## Crystals that contain arsenic and their mean nearest-neighbour distance, formation energy and density

For 15 crystals that contain arsenic, mean nearest-neighbour distance, formation energy and density were calculated with the unnamed plane-wave code at the r2SCAN+D4 level, and the results are collected below. As for the mean atomic mass, it is given by the formula rather than computed.

```
crystal	structure	mean nearest-neighbour distance (Å)	formation energy (eV/atom)	mean atomic mass (u)	density (g/cm³)
GaBAsN	P-6m2	1.89	0.08	42.4	4.02
Sr2As	I4/mmm	3.18	-1.04	83.4	4.27
AlIn2AsP2	P3m1	2.47	-0.45	65.6	4.44
CuAgAs2S2	Pmn2_1	2.29	-0.20	64.2	5.11
AlGa4InAs6	R3	2.46	-0.44	72.5	5.15
In5SbAsP3	R3m	2.59	-0.30	86.4	5.16
GaIn2As2P	Cm	2.46	-0.39	80.0	5.26
Al2Ga3BiAs4	R3m	2.47	-0.37	77.2	5.29
Cu3AsSe3S	R3m	2.31	-0.21	66.8	5.46
Ga2AgAsSe2	I-4m2	2.47	-0.48	80.0	5.56
Ga6AsPN4	P3m1	2.03	-0.35	48.4	5.66
Cu3AsSe4	P-43m	2.38	-0.17	72.7	5.71
CuAgAs2Se2	Pmn2_1	2.40	-0.11	79.9	5.75
CuAgAs2Te2	Pmn2_1	2.49	-0.01	96.1	6.04
Cd3As2	Pn-3m	2.75	0.01	97.4	6.31
```

Where the mean atomic mass is higher, the mean nearest-neighbour distance is usually larger too. Against this trend, CuAgAs2Se2 has a higher mean atomic mass than AlIn2AsP2 (79.9 u and 65.6 u), but its mean nearest-neighbour distance of 2.40 Å is smaller than the 2.47 Å of AlIn2AsP2. Among these crystals, Sr2As has the largest mean nearest-neighbour distance (3.18 Å) and GaBAsN the smallest (1.89 Å).